We calculated the elastic constant C44, transverse speed of sound and c-axis lattice thermal conductivity at 300 K of 14 crystals of two elements with PBEsol, using VASP, and list them in the following table.

```
crystal          C44 (GPa)  transverse speed of sound (km/s)  c-axis lattice thermal conductivity at 300 K (W/(m K))
SiO2 (rutile)        241.6                             7.073                                                   121.0
CrSi2 (P6_422)       160.2                             5.689                                                    30.2
Si7C (I-42m)          90.4                             5.414                                                    66.2
Si9Ge (I-4)           73.2                             4.781                                                    45.2
Si7Ge (I-42m)         73.0                             4.699                                                    46.5
Al2S3 (R-3c)          51.8                             4.385                                                    13.8
Si7Sn (I-42m)         65.6                             4.225                                                    30.2
Al2Se3 (R-3c)         37.3                             2.962                                                     7.5
SiSn (wurtzite)       30.6                             2.912                                                    50.2
SiS2 (I-42d)          32.6                             2.869                                                    12.1
BaS3 (P-42_1m)        29.8                             2.516                                                     1.9
GeSe (R3m)            42.5                             2.433                                                     3.4
Ca3Sb2 (P-3m1)        24.5                             2.096                                                     2.1
GeSe2 (I-42d)         21.1                             1.534                                                     2.6
```

The c-axis lattice thermal conductivity at 300 K is highest for SiO2, at 121.0 W/(m K), and lowest for BaS3, at 1.9 W/(m K). The transverse speed of sound is usually higher where the c-axis lattice thermal conductivity at 300 K is higher. Compared with CrSi2, SiSn has a higher c-axis lattice thermal conductivity at 300 K (50.2 W/(m K) versus 30.2 W/(m K)) and yet a lower transverse speed of sound (2.912 km/s versus 5.689 km/s). The mean c-axis lattice thermal conductivity at 300 K is 50.2 W/(m K) among the 8 crystals that contain silicon and 5.2 W/(m K) among the rest.